### The band gaps of crystals that contain indium

The table covers 9 crystals that contain indium. Its columns give the band gaps, as calculated with r2SCAN+rVV10 in VASP. The crystal structures had been relaxed with r2SCAN+D3(BJ) before these calculations. The mean atomic mass depends only on the formula. The calculations do not affect it.

| crystal | structure | band gap (eV) | mean atomic mass (u) |
|---|---|---|---|
| InB7P8 | Pmm2 | 0.000 | 27 |
| InSe | R3m | 0.789 | 97 |
| InB3N4 | Imm2 | 0.242 | 25 |
| InB2PN2 | P3m1 | 0.000 | 33 |
| InB7N8 | Imm2 | 0.000 | 19 |
| InB5P2N4 | Amm2 | 0.000 | 24 |
| Ga3In3TeSe5 | Cm | 0.949 | 90 |
| Ga4In4Se7S | Pm | 0.916 | 83 |
| InB3As2N2 | Imm2 | 0.634 | 41 |

The table holds 3 crystals that contain selenium. The mean band gap is 0.885 eV for these and 0.146 eV for the rest. The table shows a tendency. The larger the band gap, the higher the mean atomic mass, in most cases. InB3N4 goes against this tendency when set beside InB2PN2. Its band gap is larger (0.242 eV against 0.000 eV). Its mean atomic mass is lower (25 u against 33 u).